Crystals that contain silver: formation energy, maximum zone-centre phonon frequency without LO shift, volume per atom and density

For this exercise I calculated the formation energy, maximum zone-centre phonon frequency without LO shift, volume per atom and density of 17 crystals that contain silver with PET-MAD-S 1.6, running UPET 0.3.1, and collected the results in the table below.

| crystal | structure | formation energy (eV/atom) | max. phonon at Γ, no LO shift (cm⁻¹) | volume per atom (Å³) | density (g/cm³) |
|---|---|---|---|---|---|
| Cu3Ag3Au2 | P4mm | -0.0014 | 195.4 | 15.28 | 12.3 |
| Ag2PtH2 | Immm | 0.0751 | 1993.1 | 11.90 | 11.5 |
| AlCuAgIr | P3m1 | -0.1400 | 388.4 | 14.44 | 11.2 |
| CuAg2Sn | P2_1/m | 0.0684 | 167.3 | 17.32 | 9.5 |
| CuAg2Sn | Pm | 0.0813 | 172.6 | 17.32 | 9.5 |
| Cu3Ag3Sn2 | Pmm2 | 0.0986 | 184.0 | 16.54 | 9.4 |
| CdCuAg | Imma | 0.0618 | 271.6 | 16.70 | 9.4 |
| Ag6BiSb | P-6m2 | 0.1606 | 140.7 | 21.85 | 9.3 |
| AgHgH3 | cubic perovskite | 0.7370 | 1226.0 | 11.60 | 8.9 |
| CaZrAg2Pb2 | P-62m | -0.2678 | 219.5 | 23.68 | 8.9 |
| AlCu2Ag | P-3m1 | -0.0021 | 327.7 | 13.95 | 7.8 |
| CuAgSi | P6_3/mmc | 0.2342 | 269.1 | 14.49 | 7.6 |
| InAgSe2 | I-42d | -0.5275 | 202.5 | 27.99 | 5.6 |
| Ag2SeBr6 | Fm-3m | -0.1621 | 236.1 | 28.57 | 5.0 |
| Ca2AgSb | Heusler | -0.7443 | 172.2 | 26.83 | 4.8 |
| KAgBr2 | P4/mmm | -1.1727 | 174.9 | 26.70 | 4.8 |
| NaAg3I4 | P-43m | -0.6877 | 160.2 | 37.35 | 4.7 |

As a rule, where the volume per atom is larger, the maximum zone-centre phonon frequency without LO shift is lower. Among the exceptions I count Ag2SeBr6 and CuAg2Sn (P2_1/m). Here the crystal with the larger volume per atom, Ag2SeBr6 (28.57 Å³ against 17.32 Å³), has the higher maximum zone-centre phonon frequency without LO shift (236.1 cm⁻¹ against 167.3 cm⁻¹). The highest maximum zone-centre phonon frequency without LO shift in the table belongs to Ag2PtH2 (1993.1 cm⁻¹), the lowest to Ag6BiSb (140.7 cm⁻¹).